### Results for films with (001) faces that contain lanthanum: work function, surface energy and mean nearest-neighbour distance

This table holds work function, surface energy and mean nearest-neighbour distance of 9 films with (001) faces that contain lanthanum, all worked out by calculation in Quantum ESPRESSO with PBEsol.

```
crystal       crystal structure    film  work function (eV)  surface energy (J/m²)  mean nearest-neighbour distance (Å)
LaC2(001)                I4/mmm  16.3 Å                 4.2                    0.9                               1.7184
LaNiSi2(001)               Cmcm   8.2 Å                 3.9                    1.5                               2.5030
LaBi(001)             rock salt  16.4 Å                 3.9                    0.5                               3.2409
LaP(001)              rock salt  12.0 Å                 3.7                    0.7                               2.9209
LaMg2Ni(001)               Cmcm  16.5 Å                 3.3                    1.0                               2.7421
LaAl4Co(001)               Pmma  20.8 Å                 3.2                    1.3                               2.5379
LaTe(001)             rock salt  12.8 Å                 3.0                    0.5                               3.1536
La(001)                     fcc  20.4 Å                 2.9                    0.8                               3.5450
LaTiO3(001)                Pnma   5.5 Å                 2.6                    1.2                               2.0060
```

As a rule, though with exceptions, a crystal with a larger mean nearest-neighbour distance here has a lower surface energy. LaAl4Co(001) goes against this. Its mean nearest-neighbour distance is larger than that of LaC2(001) (2.5379 Å against 1.7184 Å), yet its surface energy is higher (1.3 J/m² against 0.9 J/m²). A further exception is La(001) against LaTe(001). Its mean nearest-neighbour distance is larger, 3.5450 Å to 3.1536 Å, but its surface energy, 0.8 J/m², is higher than the 0.5 J/m² of LaTe(001). Of the crystals listed, La(001) has the largest mean nearest-neighbour distance (3.5450 Å). The smallest belongs to LaC2(001) (1.7184 Å).